## Calculated lattice parameter c and volume per atom of crystals of space group P-42m

I ran LAK calculations in VASP for 10 crystals of space group P-42m, and the table gives the resulting lattice parameter c and volume per atom. Note that the mean atomic mass column comes from the chemical formula, not from the calculations.

| crystal | c (Å) | volume per atom (Å³) | mean atomic mass (u) |
|---|---|---|---|
| LiTaCu2Te4 | 6.673 | 30.73 | 103 |
| In4SbAs2P | 6.262 | 30.91 | 95 |
| In4SbAsP2 | 6.239 | 29.97 | 90 |
| Ga4SbAs2P | 5.824 | 24.76 | 73 |
| ZrHf2MoO8 | 5.153 | 11.10 | 56 |
| ZrHf2NbO8 | 5.250 | 11.37 | 56 |
| LiTaCu2S4 | 6.027 | 23.45 | 55 |
| ZrHf2GeO8 | 5.095 | 10.90 | 54 |
| ZrHf2TiO8 | 5.113 | 10.97 | 52 |
| Li2VCuS4 | 5.410 | 23.74 | 32 |

ZrHf2GeO8 shows the smallest volume per atom (10.90 Å³), and In4SbAs2P the largest (30.91 Å³). There is a general tendency for the lattice parameter c to be larger in crystals whose volume per atom is larger, with some departures. One departure from the trend: In4SbAs2P has a larger volume per atom than LiTaCu2Te4 (30.91 Å³ versus 30.73 Å³), while its lattice parameter c is smaller (6.262 Å versus 6.673 Å). Of the crystals listed, 4 contain zirconium. Their mean volume per atom is 11.09 Å³, while the others have a mean of 27.26 Å³.